# Elemental crystals: calculated density and volume per atom

In a series of SIRIUS calculations with PBE, the density and volume per atom were determined for 6 elemental crystals, and the table summarizes the outcome.

```
crystal,structure,density (g/cm³),volume per atom (Å³)
Sn,diamond,5.1,38.72
Pb,fcc,10.8,31.96
Nb,bcc,8.7,17.83
W,bcc,18.9,16.15
Pt,fcc,21.0,15.45
Si,I4_1/amd,3.0,15.35
```

The calculated density reaches its largest value for Pt, namely 21.0 g/cm³, and its smallest for Si, namely 3.0 g/cm³. In the present set, the volume per atom varies without any clear dependence on the density. The density follows from two quantities: the mean atomic mass in u, divided by the volume per atom in Å³, and multiplied by 1.6605 to convert the result to g/cm³. Measured volumes are usually slightly smaller than those from PBE, so the densities computed here are likely slightly too low.